Calculated electron affinity, band gap and ionisation energy, films that contain silicon

Calculations with HSEsol in VASP 6.6.1 gave the electron affinity, band gap and ionisation energy of 15 films that contain silicon, which are listed in the table. Before these calculations, all structures were relaxed with PBEsol.

| crystal | crystal structure | film | electron affinity (eV) | band gap (eV) | ionisation energy (eV) |
|---|---|---|---|---|---|
| Si5Sn(11-20) | P3m1 | 4.0 Å, H-capped | 2.80 | 2.7 | 5.54 |
| Mg2Si2SeO5(100) | – | 12 Å, Se at the surface | 2.84 | 1.8 | 4.64 |
| TiSiN2O(010) | Cc | 11.6 Å | 2.94 | 3.1 | 6.07 |
| Mg2Si2SO5(100) | – | 12 Å, S at the surface | 2.98 | 3.7 | 6.66 |
| SiGeSn2(11-20) | R3m | 4.3 Å, H-capped | 2.99 | 2.4 | 5.36 |
| SiGe(110) | zinc blende | 5.9 Å, H-capped | 3.01 | 2.1 | 5.15 |
| Si5Ge(100) | Imm2 | 5.8 Å, H-capped | 3.13 | 2.1 | 5.28 |
| Si2Sn(100) | I4_1/amd | 6.1 Å, H-capped | 3.39 | 1.5 | 4.92 |
| SiGeSn(100) | C2/m | 6.2 Å, H-capped | 3.42 | 1.7 | 5.13 |
| Si2Ge3Sn(010) | Imm2 | 12.1 Å, H-capped | 3.45 | 1.1 | 4.59 |
| SiO2(100) | rutile | 14.7 Å | 3.51 | 6.5 | 9.99 |
| SiS2(110) | I-42d | 13.6 Å | 4.09 | 3.4 | 7.51 |
| SiGeN2O(010) | Cm | 6.0 Å | 4.23 | 3.3 | 7.56 |
| LaNbSi2O8(100) | I-4m2 | 6.9 Å | 4.31 | 4.1 | 8.37 |
| MgSiAs2(110) | I-42d | 6.3 Å | 4.65 | 0.9 | 5.56 |

Of all entries, SiO2(100) had the highest ionisation energy, at 9.99 eV, and Si2Ge3Sn(010) the lowest, at 4.59 eV. In most pairs of crystals, the one with the higher ionisation energy also had the larger band gap. MgSiAs2(110) and Mg2Si2SeO5(100) did not fit this. The ionisation energy of MgSiAs2(110) was higher (5.56 eV against 4.64 eV), but its band gap, 0.9 eV, was smaller than the 1.8 eV of Mg2Si2SeO5(100).